Here we collect the elastic constant C11 and minimum optical phonon frequency of 10 crystals that contain hydrogen. The values come from calculations with PET-OMAD-S, run in UPET. Unlike the other columns, the mean atomic mass is not computed. It is fixed by the formula.

```
crystal   structure  C11 (GPa)  min. optical phonon at Γ (cm⁻¹)  mean atomic mass (u)
RbKH2          R-3m      24.49                               59                    32
LaH2       fluorite      47.66                              606                    47
ZnCuH2       P4/mmm     128.02                             −696                    33
ZrZnH6         R-3m     177.94                             −107                    20
ScBiH6        Fm-3m     108.50                             −144                    32
NaLiPdH4      I-4m2      54.91                              154                    20
LaH2Cl       P6/mmm      78.79                              −49                    44
BeH2         P3_121      48.39                              253                     4
Ba5Ge3H      I4/mcm      40.85                              −29                   101
MgH2         rutile      70.96                              177                     9
```

The lowest minimum optical phonon frequency belongs to ZnCuH2 (−696 cm⁻¹). The highest belongs to LaH2 (606 cm⁻¹). Crystals with a higher minimum optical phonon frequency mostly have a lower elastic constant C11. An exception is BeH2. Its minimum optical phonon frequency of 253 cm⁻¹ is higher than the 59 cm⁻¹ of RbKH2. Its elastic constant C11 of 48.39 GPa is higher than the 24.49 GPa of RbKH2. Imaginary phonon frequencies appear in the table with a minus sign. Their presence means this form of the structure is not stable.